Crystals of space group P-4m2 that contain arsenic: density and lattice parameter a

I calculated the density and lattice parameter a of 7 crystals of space group P-4m2 that contain arsenic with CHGNet 0.3.0, using the chgnet package, and the values are collected in the table below. The mean atomic mass I list is simply worked out from the formula of each crystal.

```
crystal	density (g/cm³)	mean atomic mass (u)	a (Å)
Al2AsP	3.007	40.0	3.95
AlInAs2	4.606	72.9	4.22
GaInAs2	5.203	83.6	4.22
GaAlAs2	4.318	61.6	4.07
In2AsP	4.972	83.9	4.31
Ga2AsP	4.611	61.3	3.96
B2AsP	4.177	31.9	3.24
```

Where the mean atomic mass is higher, the lattice parameter a is mostly larger as well. I averaged the lattice parameter a separately: 4.25 Å for the 3 crystals that contain indium, and 3.81 Å for the rest.